## Table of mean nearest-neighbour distance, Young's modulus, minimum optical phonon frequency and bulk modulus for crystals that contain tungsten

For 12 crystals that contain tungsten, the mean nearest-neighbour distance, Young's modulus, minimum optical phonon frequency and bulk modulus were calculated with PET-OMat-S in UPET and are given in the table.

| crystal | mean nearest-neighbour distance (Å) | Young's modulus (GPa) | min. optical phonon at Γ (cm⁻¹) | bulk modulus (GPa) |
|---|---|---|---|---|
| HfW2 (cubic Laves) | 2.8477 | 212.8 | 124 | 212.8 |
| CoCuW2 (P4/mmm) | 2.6461 | 216.0 | 98 | 226.5 |
| Co5RhW2 (Amm2) | 2.5234 | 347.3 | 102 | 256.3 |
| Ti2PtWSi4 (Pm) | 2.4884 | 154.4 | 65 | 155.6 |
| W3Mo5N8 (Pmm2) | 2.1681 | 515.9 | 84 | 367.1 |
| Nb2W2C3 (I4/mmm) | 2.1478 | 401.9 | 102 | 285.5 |
| CrWMo6N8 (Pm) | 2.1367 | 486.6 | 89 | 347.0 |
| Nb3WO8 (Pmmm) | 2.0421 | 231.2 | 55 | 229.5 |
| Al3WN4 (P2/m) | 2.0389 | 327.5 | 99 | 253.9 |
| TiIr2WO8 (Cmm2) | 1.9511 | 256.5 | 144 | 231.9 |
| WTeO6 (P4/mmm) | 1.9196 | 317.4 | 53 | 182.0 |
| CrOsW2O12 (Imm2) | 1.8769 | 239.6 | 35 | 145.4 |

As a rule, a higher bulk modulus goes with a higher Young's modulus, though not in every case. HfW2 goes against this: its bulk modulus is higher than that of CrOsW2O12 (212.8 GPa against 145.4 GPa), yet its Young's modulus is lower (212.8 GPa against 239.6 GPa). Of all entries, W3Mo5N8 has the highest Young's modulus, at 515.9 GPa, and Ti2PtWSi4 the lowest, at 154.4 GPa.